We calculated the electron affinity and minimum direct gap of 11 films with (111) faces with PBEsol. The runs were done in VASP. The table below collects the results. The crystal structures were relaxed beforehand with PBE.

\begin{tabular}{lrrrr}
\hline
crystal & crystal structure & film & electron affinity (eV) & minimum direct gap (eV) \\
\hline
Cu2O(111) & Pn-3m & 12.4 Å & 4.42 & 0.43 \\
Mg2Sn(111) & antifluorite & 15.7 Å & 3.22 & 0.82 \\
Si(111) & diamond & 12.6 Å, H-capped & 3.86 & 1.60 \\
CdF2(111) & – & 10 Å, F at the surface & 5.33 & 3.27 \\
Cd3Br2F4(111) & – & 10 Å, Br at the surface & 5.18 & 1.95 \\
Rb2TeCl6(111) & Fm-3m & 18.3 Å & 3.58 & 2.72 \\
Cs2TeCl6(111) & Fm-3m & 6.2 Å & 3.31 & 3.03 \\
SrH2(111) & fluorite & 10.2 Å & 2.69 & 2.77 \\
K2PtCl6(111) & Fm-3m & 17.3 Å & 4.85 & 1.83 \\
Cs2SnI6(111) & Fm-3m & 20.9 Å & 5.37 & 0.35 \\
Ge(111) & diamond & 10.0 Å, H-capped & 4.23 & 0.28 \\
\hline
\end{tabular}

- At 3.27 eV, CdF2(111) shows the largest minimum direct gap of the set. Ge(111) shows the smallest, with 0.28 eV.
- The table gives no clear link between the minimum direct gap and the electron affinity.
- The mean minimum direct gap is 2.53 eV over the 3 crystals that contain chlorine. It is 1.43 eV over the remaining crystals.